**Computed elastic constant C12 and volume per atom for a set of crystals that contain sulfur**

We compute the elastic constant C12 and volume per atom of 12 crystals that contain sulfur with MACE-MPA-0, using MACE, and collect the results in the table below.

| crystal | structure | C12 (GPa) | volume per atom (Å³) |
|---|---|---|---|
| Ba2S3 | I4_1md | 3.61 | 30.0 |
| Al8C4S3O | R3m | 89.14 | 15.1 |
| Na2SO | P31m | 26.64 | 17.9 |
| Hf2Si2SeS | P4mm | 106.55 | 17.3 |
| CdHg4TeS4 | R3m | 36.21 | 28.8 |
| Na2TaNbS6 | R3 | 48.75 | 22.2 |
| HfWS8 | P422 | 33.04 | 19.6 |
| Pt3SnPbTeS | R3m | 51.41 | 23.7 |
| K2TiSb2S6 | P-3 | 31.59 | 26.7 |
| Y3Sb2S | P-3m1 | 34.74 | 27.0 |
| BaSiSO2 | P4/mmm | 154.23 | 15.1 |
| Ta5NbFe2S12 | P321 | 69.91 | 16.9 |

The highest elastic constant C12 belongs to BaSiSO2 (154.23 GPa) and the lowest elastic constant C12 to Ba2S3 (3.61 GPa). A larger volume per atom mostly goes with a lower elastic constant C12 in this set. Compared with Na2SO, CdHg4TeS4 has a larger volume per atom (28.8 Å³ against 17.9 Å³), yet a higher elastic constant C12 (36.21 GPa against 26.64 GPa), contrary to the trend. Another exception involves HfWS8 and Pt3SnPbTeS. Here Pt3SnPbTeS shows the larger volume per atom, 23.7 Å³ against 19.6 Å³, and nevertheless a higher elastic constant C12, 51.41 GPa against 33.04 GPa for HfWS8. For the 3 entries that contain oxygen, the average elastic constant C12 comes to 90.00 GPa, while the remaining entries average 46.20 GPa.